Calculated density of states near the Fermi level, work function and surface energy for films that contain tungsten

Below you'll find 8 films that contain tungsten with their density of states near the Fermi level, work function and surface energy. These are calculated values. The method was PBEsol, run in VASP.

```
crystal	crystal structure	film	DOS within 0.2 eV of the Fermi level (states/eV per atom)	work function (eV)	surface energy (J/m²)
VWCN(11-20)	R3m	9.0 Å	0.6	4.517	2.43
WAs2(100)	C2/m	11.9 Å	0.6	4.661	1.35
W2Mo(10-10)	CdI2 type	15.4 Å	0.6	4.402	3.68
Ag2W3(010)	Fmmm	4.4 Å	0.6	4.527	2.14
WSiGe(001)	Cmcm	6.9 Å	0.7	4.434	2.16
HfWTe8(100)	P422	6.5 Å	0.7	4.675	0.22
TaWMo(100)	I4mm	6.4 Å	0.8	4.347	3.87
VWSi3Ge(010)	Amm2	4.5 Å	1.0	4.559	2.13
```

Work function and surface energy mostly move in opposite directions. Where the work function is larger, the surface energy is usually lower. Compare VWCN(11-20) with WSiGe(001). VWCN(11-20) has the larger work function of the two, 4.517 eV against 4.434 eV. Its surface energy is still higher, 2.43 J/m² against 2.16 J/m².